**Comparing single layers that contain sulfur by mean nearest-neighbour distance, minimum direct gap and effective electron mass**

Here are 6 single layers that contain sulfur with their mean nearest-neighbour distance, minimum direct gap and effective electron mass. Every value comes from an optB88-vdW calculation run in CP2K.

```json
[
  {"crystal": "WMoS4", "mean nearest-neighbour distance (Å)": 2.418, "minimum direct gap (eV)": 1.710, "electron mass (mₑ)": 0.41},
  {"crystal": "SnSeS", "mean nearest-neighbour distance (Å)": 2.683, "minimum direct gap (eV)": 1.312, "electron mass (mₑ)": 0.36},
  {"crystal": "Bi5SbS9", "mean nearest-neighbour distance (Å)": 2.779, "minimum direct gap (eV)": 1.159, "electron mass (mₑ)": 0.16},
  {"crystal": "Sb2S3", "mean nearest-neighbour distance (Å)": 2.760, "minimum direct gap (eV)": 1.148, "electron mass (mₑ)": 0.16},
  {"crystal": "Ge5Pb3Se5S3", "mean nearest-neighbour distance (Å)": 2.615, "minimum direct gap (eV)": 1.144, "electron mass (mₑ)": 0.48},
  {"crystal": "HfPtSe2S2", "mean nearest-neighbour distance (Å)": 2.494, "minimum direct gap (eV)": 0.968, "electron mass (mₑ)": 0.41}
]
```

Look down the table and a trend appears: crystals whose mean nearest-neighbour distance is larger usually have an effective electron mass that is smaller. Compare Ge5Pb3Se5S3 with WMoS4. Ge5Pb3Se5S3 has a larger mean nearest-neighbour distance, 2.615 Å against 2.418 Å, and still its effective electron mass, at 0.48 mₑ, is larger than that of WMoS4, at 0.41 mₑ. On average, the effective electron mass is 0.42 mₑ for the 3 crystals that contain selenium and 0.24 mₑ for the others.